**Calculated mean nearest-neighbour distance and surface energy of films that contain titanium**

Here the mean nearest-neighbour distance and surface energy of 8 films that contain titanium are shown. Each value was calculated in LAMMPS 22 Jul 2025, with rigid-ion Morse as the method.

| crystal | crystal structure | film | mean nearest-neighbour distance (Å) | surface energy (J/m²) |
|---|---|---|---|---|
| TiO2(110) | I4_1/amd | 4.0 Å | 1.793 | 2.23 |
| TiSnO4(110) | I4_1md | 9.5 Å | 1.917 | 1.97 |
| Sr2ZrTiO6(100) | I4/m | 11.4 Å | 2.067 | 1.73 |
| TiZnO3(10-11) | R-3 | 16.7 Å | 1.886 | 1.66 |
| CaTiO3(100) | Pnma | 5.4 Å | 1.950 | 1.53 |
| Sr2TiSnO6(100) | P4/mbm | 5.7 Å | 2.020 | 1.42 |
| Li2TiO3(010) | Immm | 7.9 Å | 1.940 | 1.23 |
| TiGeO4(100) | Imm2 | 5.6 Å | 1.720 | 0.30 |

No clear relation between mean nearest-neighbour distance and surface energy can be seen in this table. Of all crystals in the table, Sr2ZrTiO6(100) has the largest mean nearest-neighbour distance, 2.067 Å, while TiGeO4(100) has the smallest mean nearest-neighbour distance, 1.720 Å.